### Overview of elastic constant C12 and Poisson's ratio in crystals that contain silver

The elastic constant C12 and Poisson's ratio shown here for 10 crystals that contain silver come from PBEsol calculations run in the unnamed code.

```
crystal,structure,C12 (GPa),Poisson's ratio
BaMgAgGe2,I-4m2,29.32,0.22
BaAgBi,P6_3/mmc,35.80,0.24
YAgSi,P-62m,57.50,0.25
Sc2GaAg,P4/mmm,32.65,0.31
Ga2CuAgSe4,I-4,55.72,0.34
Zr4AgAu,P4/mmm,70.43,0.34
AlAgRhRu,F-43m,185.35,0.35
Cu2AgAsSe4,I-42m,62.76,0.36
Co2AgW,P4/mmm,154.09,0.39
AgAuSn,R3m,74.14,0.40
```

Elastic constant C12 and Poisson's ratio tend to rise together here: a higher Poisson's ratio mostly comes with a higher elastic constant C12. Not every pair follows this. For AgAuSn, the Poisson's ratio is higher than for AlAgRhRu (0.40 against 0.35), but the elastic constant C12 is lower (74.14 GPa against 185.35 GPa). Poisson's ratio ranges from 0.22 for BaMgAgGe2 to 0.40 for AgAuSn.